### Computed Fermi velocity, mean nearest-neighbour distance and formation energy for crystals that contain germanium

Using PBEsol in VASP, we calculated the Fermi velocity, mean nearest-neighbour distance and formation energy of 7 crystals that contain germanium, and the results are listed below. The column for mean atomic mass is taken from the formula of each crystal, not from the calculations.

<table>
<tr><th>crystal</th><th>mean Fermi velocity (×10⁵ m/s)</th><th>mean nearest-neighbour distance (Å)</th><th>mean atomic mass (u)</th><th>formation energy (eV/atom)</th></tr>
<tr><td>Gd2SiGe (Amm2)</td><td>3.29</td><td>2.759</td><td>104</td><td>-0.90</td></tr>
<tr><td>TaIrRuGe (P4mm)</td><td>5.73</td><td>2.613</td><td>137</td><td>-0.36</td></tr>
<tr><td>WSiGe (I4mm)</td><td>5.00</td><td>2.629</td><td>95</td><td>-0.21</td></tr>
<tr><td>NbGe2Sn (P-4m2)</td><td>3.53</td><td>2.558</td><td>89</td><td>0.57</td></tr>
<tr><td>Ge2SnC (P-4m2)</td><td>5.64</td><td>2.216</td><td>69</td><td>0.68</td></tr>
<tr><td>GeSnSeC (R3m)</td><td>6.67</td><td>2.215</td><td>71</td><td>0.71</td></tr>
<tr><td>GeC (WC type)</td><td>10.13</td><td>2.227</td><td>42</td><td>1.51</td></tr>
</table>

For Fermi velocity, the extremes are GeC (10.13 ×10⁵ m/s), with the highest value, and Gd2SiGe (3.29 ×10⁵ m/s), with the lowest value. On the whole, Fermi velocity and formation energy go together here: where the Fermi velocity is higher, the formation energy is usually higher too. Counterexample: TaIrRuGe, Fermi velocity 5.73 ×10⁵ m/s, formation energy -0.36 eV/atom, against NbGe2Sn, Fermi velocity 3.53 ×10⁵ m/s, formation energy 0.57 eV/atom. The Fermi velocity is higher for TaIrRuGe, the formation energy lower. The 3 crystals that contain carbon have a mean Fermi velocity of 7.48 ×10⁵ m/s. The rest average 4.39 ×10⁵ m/s.